Computed mean nearest-neighbour distance and density of states near the Fermi level for crystals of space group I4/m

This table holds mean nearest-neighbour distance and density of states near the Fermi level for 13 crystals of space group I4/m. The calculations used PBEsol as implemented in VASP 6.6.1.

```
crystal    mean nearest-neighbour distance (Å)  DOS within 0.2 eV of the Fermi level (states/eV per atom)
Zr5Te4                                  2.9296                                                      0.586
Ti5Te4                                  2.7667                                                      0.728
Ta4VN5                                  2.1225                                                      0.467
Sr2TiTaO6                               2.1168                                                      0.215
NbSnPb2O6                               2.1384                                                      0.345
Nb5Se4                                  2.6155                                                      0.533
ZrHf4N5                                 2.2312                                                      0.303
Ta4N5                                   2.1002                                                      0.171
TaNb4N5                                 2.1467                                                      0.381
Ba2CaReS6                               2.5392                                                      0.492
Zr4CrN5                                 2.1923                                                      0.415
Sr2HfRuO6                               2.1099                                                      0.269
Fe4Ni                                   2.4269                                                      1.033
```

In most cases, the crystal with the larger mean nearest-neighbour distance also has the higher density of states near the Fermi level. The trend fails for ZrHf4N5 and Ta4VN5. ZrHf4N5 has the larger mean nearest-neighbour distance of the two, 2.2312 Å against 2.1225 Å. Still, its density of states near the Fermi level is lower, at 0.303 states/eV per atom against 0.467 states/eV per atom. The same holds for Zr5Te4 and Fe4Ni. Zr5Te4 has a larger mean nearest-neighbour distance than Fe4Ni (2.9296 Å and 2.4269 Å). Its density of states near the Fermi level, however, is lower (0.586 states/eV per atom and 1.033 states/eV per atom). Crystals that contain oxygen (3 of them) average 0.276 states/eV per atom in density of states near the Fermi level, the rest 0.511 states/eV per atom. The highest density of states near the Fermi level is found for Fe4Ni (1.033 states/eV per atom), the lowest density of states near the Fermi level for Ta4N5 (0.171 states/eV per atom).